**Point defects in crystals that contain vanadium: calculated distance to the site's neighbours, density of states near the Fermi level and change in volume per atom**

For 12 point defects in crystals that contain vanadium, the following table gives the distance to the site's neighbours, density of states near the Fermi level and change in volume per atom. These values come from calculations with r2SCAN, carried out in the unnamed plane-wave code.

```
crystal    crystal structure                      defect  mean distance to neighbours (Å)  DOS within 0.4 eV of the Fermi level (states/eV per atom)  change in volume (%)
VO2                   rutile                      25% Se                            2.565                                                       0.42                  23.6
VSiC2                   P3m1                    12.5% Bi                            2.301                                                       0.36                   3.8
TiV7Al4C4                 Pm                    14.3% Nb                            2.147                                                       0.50                   3.1
V3Pt                   Pm-3n                    4.17% Hf                            2.852                                                       1.12                   1.8
VB2                   P6/mmm   W-doped, cell of 24 atoms                            2.330                                                       0.37                   1.7
V                        bcc  Pb-doped, cell of 54 atoms                            2.787                                                       1.44                   1.6
V3Al2WC2                P3m1  Nb-doped, cell of 32 atoms                            2.132                                                       0.54                   1.5
V3Co                   Pm-3n  Cu-doped, cell of 32 atoms                            2.612                                                       1.03                   0.5
V3Sn                   Pm-3n                    4.17% Mo                            2.878                                                       1.21                   0.4
V3Si                   Pm-3n  As-doped, cell of 32 atoms                            2.643                                                       1.15                   0.3
V3Ir                   Pm-3n                    12.5% Pt                            2.679                                                       0.77                   0.2
V3GeN                   Cmcm   C-doped, cell of 30 atoms                            2.011                                                       0.71                   0.2
```

A general trend links the two properties, in that a higher density of states near the Fermi level usually comes with a larger distance to the site's neighbours. C-doped V3GeN and W-doped VB2 run against this tendency. C-doped V3GeN has the higher density of states near the Fermi level (0.71 states/eV per atom against 0.37 states/eV per atom), while its distance to the site's neighbours of 2.011 Å is smaller than the 2.330 Å of W-doped VB2.